### Calculated ionisation energy and minimum direct gap of films with (100) faces

The table below gives the ionisation energy and minimum direct gap of 14 films with (100) faces, as calculated with PW91 in SIESTA. Structural relaxation preceded these calculations and was carried out with PBEsol.

```
crystal        crystal structure                   film  ionisation energy (eV)  minimum direct gap (eV)
CsRbSe(100)               P4/nmm                 11.5 Å                    2.70                     1.89
Sc3Ga2N5(100)               C2/m                 13.5 Å                    4.06                     0.93
SiGe(100)                  I-4m2        7.8 Å, H-capped                    4.57                     1.19
MgGeN2(100)               Pna2_1                 13.8 Å                    4.63                     1.49
In3SbAs2(100)              I-4m2                  6.6 Å                    4.63                     0.80
Si3GeSn2(100)              I-4m2        4.1 Å, H-capped                    4.86                     1.49
Ga3SbAs2(100)                 C2                  6.2 Å                    4.86                     0.27
AlIn2N3(100)              Cmc2_1                 15.3 Å                    5.12                     0.97
AlIn2P3(100)               I-4m2                  4.1 Å                    5.36                     2.03
HfO2(100)                      –  7 Å, O at the surface                    5.70                     3.80
Mg4CdS5(100)               I-4m2                  6.0 Å                    5.77                     2.85
In2O3(100)                  C2/m                 11.6 Å                    6.40                     0.77
Ga2O3(100)                  C2/m                 11.9 Å                    7.06                     2.19
HfSnO4(100)                 Cmmm                 10.2 Å                    7.28                     1.12
```

No clear relation between the ionisation energy and the minimum direct gap can be discerned in this table. The mean ionisation energy is 6.61 eV for the 4 crystals that contain oxygen, as against 4.66 eV for the rest of the table.